The values in this table are calculated density of states near the Fermi level, mean nearest-neighbour distance, work function and surface energy for 17 films with (110) faces, obtained with PBEsol as implemented in VASP 6.6.1.

```
crystal          crystal structure    film  DOS within 0.2 eV of the Fermi level (states/eV per atom)  mean nearest-neighbour distance (Å)  work function (eV)  surface energy (J/m²)
LaSe(110)                rock salt  10.6 Å                                                       0.74                                2.953               2.474                   1.01
GdYN2(110)                  P4/mmm   4.9 Å                                                       0.02                                2.247               2.543                   1.00
ZrTi2N3(110)                I4/mmm   6.5 Å                                                       0.39                                2.066               2.663                   1.41
LuYMgAl(110)                 F-43m   7.6 Å                                                       0.73                                3.069               3.842                   1.19
Ti3Sn2Sb2(110)                C2/m   8.0 Å                                                       0.94                                2.742               4.104                   0.96
Fe4Ni(110)                    I4/m   4.4 Å                                                       1.25                                2.369               4.141                   3.01
TiNi2W(110)                 P4/mmm   5.6 Å                                                       1.17                                2.546               4.171                   2.70
MnAl2Cu(110)                P4/mmm   7.9 Å                                                       0.59                                2.526               4.657                   1.74
FeCo4(110)                  I4/mmm   3.5 Å                                                       1.29                                2.338               4.723                   2.84
WP(110)                     I4_1md   5.7 Å                                                       0.79                                2.376               4.732                   2.19
VIr(110)                    P4/mmm   9.6 Å                                                       1.14                                2.590               4.819                   3.32
Al4Ni3Pt(110)               P4/mmm   8.2 Å                                                       0.43                                2.453               4.822                   1.62
Zn2AgAu(110)               Heusler   8.8 Å                                                       0.30                                2.661               4.828                   0.98
NiPtSiGe(110)                 Pmm2   4.7 Å                                                       0.29                                2.335               4.875                   0.82
Al4CoPtRu2(110)             P4/mmm   6.3 Å                                                       0.81                                2.509               4.923                   2.21
Fe(110)                        bcc   3.9 Å                                                       1.16                                2.388               4.954                   2.86
NiCu(110)                   P4/nmm   3.5 Å                                                       1.39                                2.376               4.962                   2.23
```

- VIr(110) has the highest surface energy, 3.32 J/m², while NiPtSiGe(110) has the lowest, 0.82 J/m².
- A higher surface energy is, as a rule, accompanied by a higher density of states near the Fermi level.
- Al4Ni3Pt(110) and Ti3Sn2Sb2(110) go against this tendency. The surface energy of Al4Ni3Pt(110) is higher (1.62 J/m² against 0.96 J/m²), yet its density of states near the Fermi level is lower: 0.43 states/eV per atom against 0.94 states/eV per atom.